# Net spin moment per atom and density of states near the Fermi level of films with (110) faces that contain nickel

The table below lists 20 films with (110) faces that contain nickel. For each crystal it gives the net spin moment per atom and density of states near the Fermi level. All values were calculated with PBEsol in VASP 6.6.1.

| crystal | crystal structure | film | net moment per atom (μB) | DOS within 0.2 eV of the Fermi level (states/eV per atom) |
|---|---|---|---|---|
| MnCoNiPt(110) | – | 8 Å, Mn at the surface | 1.583 | 1.13 |
| Co2NiMo2(110) | I4/mmm | 3.7 Å | 0.725 | 1.24 |
| Fe2Ni3Ru(110) | P4/mmm | 3.5 Å | 1.244 | 1.29 |
| Fe5Ni2(110) | – | 14 Å, Ni at the surface | 1.821 | 1.03 |
| MnFeNi2(110) | Pmmm | 6.0 Å | 1.800 | 1.19 |
| NiAg(110) | CsCl type | 17.0 Å | 0.142 | 1.33 |
| FeNiPt2(110) | – | 8 Å, Ni at the surface | 1.115 | 0.87 |
| FeNiB2(110) | Amm2 | 5.2 Å | 0.157 | 0.61 |
| VNi2SiGe2(110) | – | 8 Å, V at the surface | 0.276 | 0.61 |
| MnFe3NiPt(110) | P4mm | 3.6 Å | 2.286 | 1.15 |
| Co2NiPd(110) | Pmmm | 8.3 Å | 1.167 | 1.22 |
| MnNiSb(110) | half-Heusler | 8.2 Å | 1.332 | 0.37 |
| Ni(110) | fcc | 18.4 Å | 0.639 | 1.72 |
| CoNiB(110) | Fmmm | 3.6 Å | 0.431 | 1.09 |
| Fe2CoNi2(110) | I4/mmm | 7.0 Å | 1.646 | 1.16 |
| Fe3Ni2(110) | C2/m | 11.3 Å | 1.763 | 0.98 |
| FeNi(110) | P4/mmm | 3.4 Å | 1.768 | 1.36 |
| FeCo2Ni(110) | P4/mmm | 5.2 Å | 1.717 | 1.39 |
| Fe5Co2Ni3(110) | P2/m | 6.4 Å | 1.900 | 1.03 |
| Ni3Pt(110) | P4/mmm | 7.4 Å | 0.573 | 1.77 |

Which crystal has the largest net spin moment per atom? The answer is MnFe3NiPt(110), with 2.286 μB. The smallest net spin moment per atom is found for NiAg(110), with 0.142 μB. The density of states near the Fermi level does not rise or fall in any clear way with the net spin moment per atom. For these crystals, the two seem unrelated.